Calculated estimated Vickers hardness and longitudinal speed of sound of crystals of space group Amm2

In this experiment the estimated Vickers hardness and longitudinal speed of sound of 11 crystals of space group Amm2 were computed with PBEsol, and VASP was used for all runs. The table collects the results.

| crystal | estimated Vickers hardness (GPa) | longitudinal speed of sound (km/s) |
|---|---|---|
| Al2In2SbP3 | 4.99 | 5.153 |
| AlB3Sb4 | 7.95 | 5.286 |
| AlB3P4 | 14.86 | 9.758 |
| Al3BSb2As2 | 5.66 | 5.208 |
| GaIn3P4 | 5.39 | 5.026 |
| AlIn3As3P | 4.65 | 4.551 |
| AlB3As4 | 12.12 | 6.823 |
| Al2In2SbAs2P | 4.59 | 4.673 |
| Al4Sb3P | 4.77 | 5.103 |
| AlB3N4 | 32.40 | 13.188 |
| AlGaIn2Sb4 | 3.47 | 3.804 |

As a rule, where the longitudinal speed of sound is higher, the estimated Vickers hardness is higher too. Compare Al2In2SbP3 with GaIn3P4: although Al2In2SbP3 has the higher longitudinal speed of sound, 5.153 km/s as opposed to 5.026 km/s, its estimated Vickers hardness (4.99 GPa) is lower than that of GaIn3P4 (5.39 GPa). In the longitudinal speed of sound column, the top value is found for AlB3N4 and the bottom value for AlGaIn2Sb4, 13.188 km/s and 3.804 km/s respectively.